Point defects in crystals that contain scandium: substitution energy and change in volume per atom

Tabulated are calculated substitution energy and change in volume per atom (SevenNet-0, SevenNet 0.13.0) for 13 point defects in crystals that contain scandium.

| crystal | crystal structure | defect | substitution energy (eV) | change in volume (%) |
|---|---|---|---|---|
| YSc4N5 | R-3m | O-doped, cell of 30 atoms | -3.143 | -0.30 |
| ScInN2 | P2/m | O-doped, cell of 24 atoms | -2.097 | 0.33 |
| ScBSe3 | I-4m2 | Si-doped, −1.5% biaxial strain in the (001) plane, cell of 25 atoms | -1.176 | 2.00 |
| ScAl | CsCl type | Au-doped, cell of 32 atoms | -0.655 | -0.07 |
| Sc2Al | P6_3/mmc | Ga-doped, cell of 36 atoms | -0.472 | 0.19 |
| Sc2GeTe4 | I-4m2 | In-doped, cell of 35 atoms | -0.459 | 1.31 |
| LaScPd6 | P4/mmm | Au-doped, cell of 32 atoms | 0.042 | 0.29 |
| Sc6InCd | P-6m2 | Zn-doped, cell of 48 atoms | 0.777 | -0.65 |
| Sc4In3N7 | C2/m | S-doped, cell of 28 atoms | 0.937 | 4.18 |
| Sc3B5As8 | Pm | C-doped, cell of 32 atoms | 0.992 | -3.05 |
| ScGa2InO6 | R3 | Pb-doped, cell of 40 atoms | 2.064 | 1.23 |
| Sc5AlN6 | C2/m | Se-doped, cell of 24 atoms | 3.016 | 6.48 |
| Ba2ScTaO6 | Amm2 | N-doped, cell of 30 atoms | 4.492 | -0.02 |

Extremes of change in volume per atom: Se-doped Sc5AlN6 at 6.48 % and C-doped Sc3B5As8 at -3.05 %. Across the table, the substitution energy gives little indication of the change in volume per atom. Averaged over the 4 crystals that contain nitrogen, the change in volume per atom is 2.67 %. The remaining crystals average 0.14 %. Only neutral defects are considered, with atoms exchanged with the pure elements.